For each of the 9 crystals of two elements below, the minimum optical phonon frequency, static permittivity, electronic permittivity and maximum zone-centre phonon frequency without LO shift were calculated with AM05, using VASP.

\begin{tabular}{lrrrr}
\hline
crystal & min. optical phonon at Γ (cm⁻¹) & static relative permittivity & electronic relative permittivity & max. phonon at Γ, no LO shift (cm⁻¹) \\
\hline
BeO (P4\_2/mnm) & 183 & 7 & 3.03 & 965.84 \\
SrF2 (fluorite) & 204 & 8 & 2.25 & 275.87 \\
Li2O (antifluorite) & 432 & 8 & 2.88 & 527.62 \\
Li2S (antifluorite) & 324 & 8 & 3.87 & 375.48 \\
MgTe (wurtzite) & 39 & 8 & 5.46 & 257.25 \\
CaCl2 (fluorite) & 147 & 11 & 3.16 & 187.93 \\
MgS (NiAs type) & 172 & 14 & 5.48 & 410.60 \\
SiO2 (Pa-3) & 321 & 15 & 4.02 & 808.11 \\
GeN2 (Pa-3) & 217 & 15 & 7.37 & 1006.07 \\
\hline
\end{tabular}

GeN2 has the highest electronic permittivity in the table, at 7.37, while SrF2 has the lowest, at 2.25. Where the electronic permittivity is higher, the static permittivity is usually higher too, although the relation is not strict.

MgTe does not follow this pattern: its electronic permittivity is higher than that of CaCl2 (5.46 against 3.16), yet its static permittivity is lower (8 against 11). Another exception is BeO, whose electronic permittivity of 3.03 is higher than the 2.25 of SrF2, while its static permittivity of 7 is nonetheless lower than that of SrF2, which is 8. Although the electronic permittivity is nearly equal for MgTe and MgS (5.46 against 5.48), their static permittivity differs markedly: 8 against 14.